# Calculated density of states near the Fermi level, work function and mean nearest-neighbour distance for films that contain silicon

Here are calculated values for 14 films that contain silicon, covering density of states near the Fermi level, work function and mean nearest-neighbour distance, obtained with PBEsol using GPAW.

```
crystal         crystal structure                     film  DOS within 0.2 eV of the Fermi level (states/eV per atom)  work function (eV)  mean nearest-neighbour distance (Å)
Si3C(110)                    Imm2                   12.9 Å                                                       0.16               4.546                               1.8889
Si2GeC(11-20)                P3m1                    8.7 Å                                                       0.23               4.857                               1.9967
Pd2SiGe(100)               Pmn2_1                    5.2 Å                                                       0.40               4.591                               2.4118
VSi2(0001)                 P6_422                    4.2 Å                                                       0.79               4.380                               2.4341
TiPtSi2(100)               Pmn2_1                    7.1 Å                                                       0.70               4.455                               2.4577
MoSiGe(010)                  Fdd2                    8.8 Å                                                       0.65               4.391                               2.4929
TiSiGe(100)                  Fdd2                    7.3 Å                                                       0.79               4.034                               2.5125
NbWSi4(100)                  C2/m                    4.0 Å                                                       0.86               4.385                               2.5168
NbSiAs(100)                P4/nmm                    7.0 Å                                                       0.60               4.539                               2.5585
Nb2W3Si10(110)                  –  11 Å, Nb at the surface                                                       0.42               3.763                               2.5800
HfTaSi4(0001)                   –   9 Å, Hf at the surface                                                       0.60               3.601                               2.5955
Ta3SiGe5(001)                  C2                   20.1 Å                                                       0.56               4.431                               2.6165
TiSi(010)                    Cmmm                   16.5 Å                                                       0.65               3.655                               2.6197
TaSiGe(001)                     –   8 Å, Ge at the surface                                                       0.55               4.111                               2.6497
```

On the whole, a larger work function goes along with a smaller mean nearest-neighbour distance in this set. This does not hold for NbSiAs(100) and VSi2(0001): the work function of NbSiAs(100) is larger (4.539 eV compared with 4.380 eV), but its mean nearest-neighbour distance is larger, 2.5585 Å against 2.4341 Å. Despite a very similar work function, 4.546 eV and 4.539 eV, the mean nearest-neighbour distance of Si3C(110) (1.8889 Å) is clearly different from that of NbSiAs(100) (2.5585 Å).